Here are 8 point defects in crystals that contain lanthanum. For each one we give the gap between filled and empty levels and defect formation energy, calculated with PBEsol in Quantum ESPRESSO.

```
crystal     crystal structure                                             defect  gap between filled and empty levels (eV)  defect formation energy (eV)
LaPtSb           half-Heusler                       La vacancy, cell of 23 atoms                                       0.0                          5.38
SrLa2Se2S2                 Cc                       Sr vacancy, cell of 27 atoms                                       1.0                          5.57
LaYTa2O8                   P2  La-on-Ta antisite (site 2 of 2), cell of 24 atoms                                       0.0                          4.88
La2CrFeO6                 R-3                        O vacancy, cell of 29 atoms                                       0.0                          4.53
LaAgF4                   R-3m                       Ag vacancy, cell of 23 atoms                                       0.1                          0.34
LaP5                   P2_1/m          P vacancy (5-fold site), cell of 35 atoms                                       0.0                          0.30
La2SO2                  P-3m1                   O interstitial, cell of 31 atoms                                       2.5                         −0.59
LaAsTe                   Pnma                  La interstitial, cell of 25 atoms                                       0.0                          2.07
```

The Sr vacancy in SrLa2Se2S2 has the highest defect formation energy in the table, at 5.57 eV. The O interstitial in La2SO2 has the lowest defect formation energy, at −0.59 eV. There is no clear link between the defect formation energy and the gap between filled and empty levels here. A note on the defects: they carry no charge, and their energies assume atoms are exchanged with the pure elements.